### Ionisation energy, electron affinity and band gap across films with (11-20) faces that contain germanium

The table lists the ionisation energy, electron affinity and band gap of 8 films with (11-20) faces that contain germanium, calculated with r2SCAN in GPAW 26.7.0. The structures were relaxed beforehand with PBE, a different method.

```
crystal          crystal structure                     film  ionisation energy (eV)  electron affinity (eV)  band gap (eV)
BeGeAsP(11-20)                 R3m                    9.5 Å                     5.2                     5.0          0.216
CdGe2Te3(11-20)                  –  13 Å, Cd at the surface                     4.8                     4.2          0.641
GeTe(11-20)                    R3m                    4.2 Å                     4.7                     4.1          0.643
Ge2SnTe3(11-20)                  –  13 Å, Sn at the surface                     4.2                     3.9          0.321
Ge(11-20)                      R-3          7.5 Å, H-capped                     4.8                     3.6          1.240
Ge2PbTe3(11-20)                  –  13 Å, Pb at the surface                     4.3                     3.6          0.678
SiGe3(11-20)                  P3m1         10.0 Å, H-capped                     4.7                     3.4          1.363
SiGe(11-20)               wurtzite          3.9 Å, H-capped                     5.7                     2.4          3.281
```

The highest ionisation energy belongs to SiGe(11-20) at 5.7 eV, the lowest ionisation energy to Ge2SnTe3(11-20) at 4.2 eV. Across these crystals, band gap and ionisation energy do not follow each other in any clear way. The 4 crystals that contain tellurium have a mean ionisation energy of 4.5 eV, the others one of 5.1 eV.